### Table of crystals of space group Pa-3 with their computed effective electron mass, elastic constant C11 and shear modulus

What you see in the table are the effective electron mass, elastic constant C11 and shear modulus of 9 crystals of space group Pa-3, calculated with PBEsol using VASP. We didn't compute the mean atomic mass. It is set by the formula of each crystal.

| crystal | electron mass (mₑ) | mean atomic mass (u) | C11 (GPa) | shear modulus (GPa) |
|---|---|---|---|---|
| AlN | 0.24 | 20.49 | 381 | 116.03 |
| AlP | 0.21 | 28.98 | 149 | 49.70 |
| FeS2 | 0.34 | 39.99 | 456 | 151.83 |
| SnO2 | 0.13 | 50.24 | 344 | 105.33 |
| AlAs | 0.04 | 50.95 | 125 | 42.34 |
| RuS2 | 0.34 | 55.06 | 448 | 132.45 |
| CdSe2 | 0.38 | 90.12 | 81 | 19.56 |
| MgTe2 | 0.41 | 93.17 | 74 | 23.43 |
| CdTe2 | 0.22 | 122.54 | 61 | 15.04 |

If you sort by shear modulus, the elastic constant C11 tends to climb along with it. It is a tendency, not a strict rule. One pair that breaks the pattern is MgTe2 and CdSe2. The shear modulus of MgTe2 is 23.43 GPa and that of CdSe2 is 19.56 GPa, yet the elastic constant C11 of MgTe2, 74 GPa, is lower than the 81 GPa of CdSe2. The elastic constant C11 decreases steadily in AlN 381 GPa, AlP 149 GPa, AlAs 125 GPa, where one element steps down its group in the periodic table.